The entries of the following table give the minimum direct gaps of 7 crystals that contain oxygen, as computed with PBEsol+U in SIESTA. The crystal structures used here had been relaxed beforehand with r2SCAN. The mean atomic mass listed in the table is obtained from the formula, not from the calculations.

```
crystal,structure,minimum direct gap (eV),mean atomic mass (u)
SrTiO3,R3c,2.46,36.70
Sr2ZrSnO6,Fm-3m,4.01,48.12
SrTiO3,I4/mcm,2.16,36.70
HfO2,C2/m,5.08,70.16
BaZr2PbO6,Amm2,3.22,62.30
ZrSiO4,P2_1/c,2.63,30.55
SnSiO4,P-3m1,1.69,35.13
```

On the whole, the minimum direct gap follows the mean atomic mass, with crystals of higher mean atomic mass mostly showing a larger minimum direct gap. A counterexample is provided by SrTiO3 (I4/mcm), whose mean atomic mass of 36.70 u is higher than the 30.55 u of ZrSiO4, while its minimum direct gap of 2.16 eV is smaller than that of ZrSiO4, which is 2.63 eV. Among all entries, the largest minimum direct gap is found for HfO2 and the smallest minimum direct gap for SnSiO4, with values of 5.08 eV and 1.69 eV respectively.